**Computed density of states near the Fermi level, outward shift of the neighbours, defect formation energy and maximum shift of a host atom of point defects in crystals that contain aluminium**

This table lists the density of states near the Fermi level, outward shift of the neighbours, defect formation energy and maximum shift of a host atom of 6 point defects in crystals that contain aluminium, as calculated with PBE in the unnamed code.

| crystal | crystal structure | defect | DOS within 0.4 eV of the Fermi level (states/eV per atom) | mean outward shift of neighbours (Å) | defect formation energy (eV) | max. shift of a host atom (Å) |
|---|---|---|---|---|---|---|
| TiAlWC | R3m | Ti vacancy, cell of 27 atoms | 0.466 | 0.0 | 2.98 | 0.098 |
| Al2AsP | R-3m | P-on-Al antisite, cell of 52 atoms | 0.318 | 0.0 | 1.06 | 0.108 |
| Al5NiPt2Ru2 | P4mm | Al vacancy (next to 6 Al, 4 Pt and 4 Ru), cell of 39 atoms | 0.497 | 0.0 | 2.98 | 0.073 |
| AlCu | C2/m | Cu-on-Al antisite (next to 5 Al and 6 Cu), cell of 30 atoms | 0.221 | 0.0 | 0.84 | 0.130 |
| Al3NiCu2 | P2/m | Al vacancy (next to 4 Cu and 4 Ni), cell of 23 atoms | 0.273 | 0.0 | 1.36 | 0.179 |
| Al2Ir | P4/mmm | Ir-on-Al antisite, cell of 24 atoms | 0.333 | 0.0 | −0.07 | 0.271 |

The largest maximum shift of a host atom in the table belongs to the Ir-on-Al antisite in Al2Ir (0.271 Å), the smallest to the Al vacancy in Al5NiPt2Ru2 (0.073 Å). The table shows a tendency for a larger maximum shift of a host atom to go along with a lower defect formation energy. One exception is the Al vacancy in Al3NiCu2: its maximum shift of a host atom is larger than that of the P-on-Al antisite in Al2AsP (0.179 Å against 0.108 Å), yet its defect formation energy is higher (1.36 eV against 1.06 eV).

Neutral defects are assumed throughout, and the energies are for exchange of atoms with the pure elements.